**Net spin moments per atom for a set of crystals of three elements**

So far, 10 crystals of three elements have been calculated with PBE in Quantum ESPRESSO 7.5, and their net spin moments per atom are listed in the table. Only the mean atomic mass does not come from the calculations, since it follows directly from the formula.

| crystal | structure | mean atomic mass (u) | net moment per atom (μB) |
|---|---|---|---|
| Hf2CrN3 | I4/mmm | 75.17 | 0.469 |
| VAlBi | P3_112 | 95.63 | 0.234 |
| FeNiO2 | C2/m | 36.63 | 0.000 |
| Mn2PCl | R-3m | 44.08 | 0.000 |
| V3CrO6 | R3 | 30.08 | 0.141 |
| Cr2CdS4 | spinel | 49.23 | 0.857 |
| MnAuP | P-62m | 94.29 | 1.341 |
| MgCoO2 | Cm | 28.81 | 0.000 |
| Zr3VO8 | Immm | 37.72 | 0.083 |
| Co2Ni9Pt | P4/mmm | 70.10 | 0.826 |

Taking the 4 crystals that contain oxygen separately, their mean net spin moment per atom is 0.056 μB, and that of the others 0.621 μB. In general, the mean atomic mass is higher where the net spin moment per atom is larger, with some exceptions. For V3CrO6 and Mn2PCl, things go the other way: V3CrO6 leads in net spin moment per atom with 0.141 μB against 0.000 μB, but its mean atomic mass is lower, at 30.08 u compared with 44.08 u.